# Calculated mean nearest-neighbour distance and density of crystals of space group Pm

We calculate the mean nearest-neighbour distance and density of 9 crystals of space group Pm with optB88-vdW, using CP2K 2026.2, and collect the results in the table below. The mean atomic mass follows from the formula alone and is not a result of the calculations.

| crystal | mean atomic mass (u) | mean nearest-neighbour distance (Å) | density (g/cm³) |
|---|---|---|---|
| Si6GeC | 31.64 | 2.17 | 2.92 |
| AlGaIn2P4 | 56.28 | 2.43 | 3.95 |
| ZrSi5Ge4C2 | 45.52 | 2.16 | 4.31 |
| HfSn3SeS7 | 69.83 | 2.59 | 4.86 |
| ZrNb2RuSi4 | 61.31 | 2.55 | 6.46 |
| Zr3NbSi2Ge2 | 71.00 | 2.65 | 6.55 |
| Ti2W2Te6SeS | 111.67 | 2.64 | 7.03 |
| V3WSi2Ge2 | 67.26 | 2.53 | 7.65 |
| Co2Pt2Si3Ge | 83.11 | 2.35 | 9.82 |

The largest mean nearest-neighbour distance belongs to Zr3NbSi2Ge2, with 2.65 Å. At the other end, the mean nearest-neighbour distance of ZrSi5Ge4C2 is smallest, with 2.16 Å. The data show a broad trend in which the mean atomic mass is higher where the mean nearest-neighbour distance is larger. ZrNb2RuSi4 departs from this trend: its mean nearest-neighbour distance is larger than that of Co2Pt2Si3Ge (2.55 Å against 2.35 Å), yet its mean atomic mass is lower (61.31 u against 83.11 u). Although the mean nearest-neighbour distance of Zr3NbSi2Ge2 (2.65 Å) is close to that of Ti2W2Te6SeS (2.64 Å), the two differ clearly in mean atomic mass, with 71.00 u and 111.67 u.